This table gives calculated formation energy, mean nearest-neighbour distance and density for 10 crystals of three elements. The method is r2SCAN+SOC, and the program is the unnamed code. Unlike the other columns, the mean atomic mass comes from the chemical formula, not from the calculations.

```
crystal,mean atomic mass (u),formation energy (eV/atom),mean nearest-neighbour distance (Å),density (g/cm³)
GaCu3N (Pm-3m),54.87,0.3014,2.1319,7.46
Zr3MoSi2 (Fmm2),70.97,-0.6744,2.6915,6.61
InAu6Bi5 (R32),195.13,-0.0260,2.8548,12.84
RbLi2Au3 (P-3m1),115.04,-0.3549,2.7742,8.41
Li3VTe4 (P-43m),72.77,-0.7372,2.6058,3.39
In2TeS2 (Cc),84.27,-0.6218,2.5141,4.62
MgSiN2 (I-42d),20.10,-1.3358,1.8357,3.16
Li9Bi2Sb (Immm),50.18,-0.6434,2.8590,4.54
YCu2Si2 (I4/mmm),54.43,-0.6408,2.4959,5.80
Lu2BiN (P4/nmm),143.23,-1.4323,2.4364,10.97
```

In general, the mean atomic mass is higher where the density is higher, though not in every case. Compare GaCu3N with In2TeS2: a higher density for GaCu3N (7.46 g/cm³ against 4.62 g/cm³) comes with a lower mean atomic mass (54.87 u against 84.27 u). Why is In2TeS2 the less dense crystal despite its heavier atoms? Its atoms take up more room, 30.27 Å³ per atom compared with 12.21 Å³ for GaCu3N. Since density is mean atomic mass divided by volume per atom, this accounts for the difference. InAu6Bi5 has the highest density in the table, 12.84 g/cm³, and MgSiN2 has the lowest, at 3.16 g/cm³. The 3 crystals that contain bismuth have a mean density of 9.45 g/cm³, the others one of 5.64 g/cm³.